### Computed mean nearest-neighbour distance and density of states near the Fermi level across films with (010) faces

We ran PBE calculations in CP2K 2026.2 for 9 films with (010) faces, and the table shows the resulting mean nearest-neighbour distance and density of states near the Fermi level.

\begin{tabular}{lrrrr}
\hline
crystal & crystal structure & film & mean nearest-neighbour distance (Å) & DOS within 0.2 eV of the Fermi level (states/eV per atom) \\
\hline
WMoO4(010) & Cmmm & 3.5 Å & 1.9528 & 0.8 \\
HfWO4(010) & Cmmm & 10.5 Å & 1.9861 & 0.7 \\
Ni2SiGe(010) & P2\_1/m & 3.4 Å & 2.2576 & 0.6 \\
NiPdSi2(010) & Pmn2\_1 & 10.7 Å & 2.3548 & 0.4 \\
CuSe2(010) & Pnnm & 18.7 Å & 2.4524 & 0.6 \\
Al3Ni2Cu(010) & Cmmm & 12.3 Å & 2.4930 & 0.4 \\
HfV3(010) & Cmmm & 9.2 Å & 2.5851 & 1.6 \\
TaW(010) & Cmmm & 4.6 Å & 2.6730 & 1.3 \\
CuAg2Sn(010) & P2\_1/m & 4.6 Å & 2.7490 & 0.5 \\
\hline
\end{tabular}

The 3 crystals that contain nickel have a mean density of states near the Fermi level of 0.5 states/eV per atom. The others average 0.9 states/eV per atom. We see no clear connection between mean nearest-neighbour distance and density of states near the Fermi level across these crystals.